The table below lists the density of states near the Fermi level, Fermi velocity and lattice parameter a of 6 crystals of space group P4/mmm that contain platinum. All values were calculated with vdW-DF-C09 in SIESTA.

```
crystal  DOS within 0.2 eV of the Fermi level (states/eV per atom)  mean Fermi velocity (×10⁵ m/s)  a (Å)
PdPt                                                         1.794                           3.294  2.752
PtRu                                                         1.363                           4.771  2.707
CoPt                                                         1.134                           3.889  2.660
ZnNiPt2                                                      1.039                           3.321  3.891
Al2Pt                                                        0.415                           8.121  4.207
InCuPt2                                                      0.260                           6.081  4.021
```

Among these crystals, CoPt had the smallest lattice parameter a (2.660 Å) and Al2Pt the largest (4.207 Å). In most cases, a higher density of states near the Fermi level was accompanied by a smaller lattice parameter a. A comparison of PdPt and CoPt gave a contrary result: PdPt had a higher density of states near the Fermi level (1.794 states/eV per atom, against 1.134 states/eV per atom for CoPt), but its lattice parameter a was larger (2.752 Å, against 2.660 Å).